A table of density of states near the Fermi level and work function for films with (110) faces

Here, 13 films with (110) faces are listed with their density of states near the Fermi level and work function. Each value was computed with WC in SIESTA. A relaxation with r2SCAN was done first. The calculations here use the resulting structures.

```
crystal        crystal structure    film  DOS within 0.2 eV of the Fermi level (states/eV per atom)  work function (eV)
ZrTiNbN3(110)               I4mm   6.6 Å                                                       0.42                2.53
YHg(110)               CsCl type  15.6 Å                                                       1.15                2.78
V3GeN(110)                  Cmcm  11.5 Å                                                       0.82                3.42
SrCu2Sb2(110)             P4/nmm   9.0 Å                                                       0.43                3.88
In2Ge(110)          antifluorite  11.9 Å                                                       0.56                3.98
PdSn4(110)                  Ccce  11.2 Å                                                       0.40                4.04
NbMo(110)              CsCl type  11.3 Å                                                       0.84                4.16
TiTaRu2(110)              P4/mmm   6.5 Å                                                       0.77                4.38
AlGaNi2(110)             Heusler   4.1 Å                                                       0.74                4.71
PtSi(110)                   Pnma   9.1 Å                                                       0.33                4.74
VRh8(110)                 I4/mmm  11.3 Å                                                       1.35                4.76
NbVO4(110)                I4_1md   9.4 Å                                                       0.42                5.08
PdAsSe(110)                P2_13   8.6 Å                                                       0.43                5.11
```

- In this table, the work function and the density of states near the Fermi level are not clearly related.
- The highest density of states near the Fermi level in the table belongs to VRh8(110) (1.35 states/eV per atom). The lowest density of states near the Fermi level belongs to PtSi(110) (0.33 states/eV per atom).
- Compare AlGaNi2(110) and VRh8(110). Their work function is almost the same, 4.71 eV and 4.76 eV. Their density of states near the Fermi level is not, with 0.74 states/eV per atom for AlGaNi2(110) and 1.35 states/eV per atom for VRh8(110).